### Crystals that contain tin, calculated band gaps

The band gaps of 16 crystals that contain tin in this table come from PBEsol calculations in FLEUR. All geometries come from an earlier relaxation with LDA. Mean atomic masses come from the formulas, not from the calculations.

```
crystal    structure  mean atomic mass (u)  band gap (eV)
GeSn            P2/c                  95.7          0.000
Mg2SnPBr3     P4/mmm                  62.6          0.000
SiSnAs2         P3m1                  74.2          0.000
Mn3Mo3Sn2         Pm                  86.3          0.000
InAgSn            Cm                 113.8          0.000
Ba6ZrSnO2     P4/mmm                 106.6          0.000
GeSn       NiAs type                  95.7          0.000
Mg2ZrSnO6     P4/mmm                  35.5          0.983
ZrGe2SnO6     P4/mmm                  45.1          1.599
CaSnO3           R3m                  41.4          1.783
Ba2TiSnO6     P4/mmm                  53.7          1.918
SnClF       P6_3/mmc                  57.7          1.944
SnSiO4          Cmmm                  35.1          2.342
HfSnO4          Cmmm                  60.2          2.485
Ca2ZrSnO6     P4/mmm                  38.6          3.684
Sr2ZrSnO6     P4/mmm                  48.1          3.902
```

In the series Mg2ZrSnO6 0.983 eV, Ca2ZrSnO6 3.684 eV, Sr2ZrSnO6 3.902 eV, one element moves down its group and the band gap rises at each step. Crystals with a higher mean atomic mass mostly have a smaller band gap. Compare HfSnO4 and Mg2ZrSnO6: the mean atomic mass is higher for HfSnO4 (60.2 u, against 35.5 u), but the band gap is larger (2.485 eV, against 0.983 eV). SnClF is also an exception. Its mean atomic mass is higher than that of ZrGe2SnO6 (57.7 u against 45.1 u), yet its band gap is larger (1.944 eV against 1.599 eV). Averaged over the 9 crystals that contain oxygen, the band gap is 2.077 eV. The remaining crystals average 0.278 eV.